For 6 crystals of space group I-4, we calculated the lattice parameter a, c-axis lattice thermal conductivity at 300 K and density with PET-OMAD-S+D3(BJ) in UPET 0.3.1, and the results are gathered in the table below.

| crystal | a (Å) | c-axis lattice thermal conductivity at 300 K (W/(m K)) | density (g/cm³) |
|---|---|---|---|
| Zn2SiGeAs4 | 5.568 | 16.59 | 5.20 |
| HgAl2Se4 | 5.620 | 1.87 | 5.62 |
| Zn2SiGeP4 | 5.340 | 34.05 | 3.95 |
| BPO4 | 4.332 | 43.45 | 2.81 |
| ZnAl2Se4 | 5.426 | 7.03 | 4.59 |
| Zn2SiGeSb4 | 5.988 | 13.08 | 5.61 |

The c-axis lattice thermal conductivity at 300 K ranges from 1.87 W/(m K) for HgAl2Se4 up to 43.45 W/(m K) for BPO4. Crystals with a higher density mostly have a lower c-axis lattice thermal conductivity at 300 K, although this is a tendency rather than a strict rule. Not every pair follows this. Although Zn2SiGeAs4 has a higher density than ZnAl2Se4 (5.20 g/cm³ against 4.59 g/cm³), its c-axis lattice thermal conductivity at 300 K is higher (16.59 W/(m K) against 7.03 W/(m K)). Consider Zn2SiGeP4 34.05 W/(m K), Zn2SiGeAs4 16.59 W/(m K), Zn2SiGeSb4 13.08 W/(m K). Here a single element is replaced by the one below it in the same group, and each time the c-axis lattice thermal conductivity at 300 K decreases.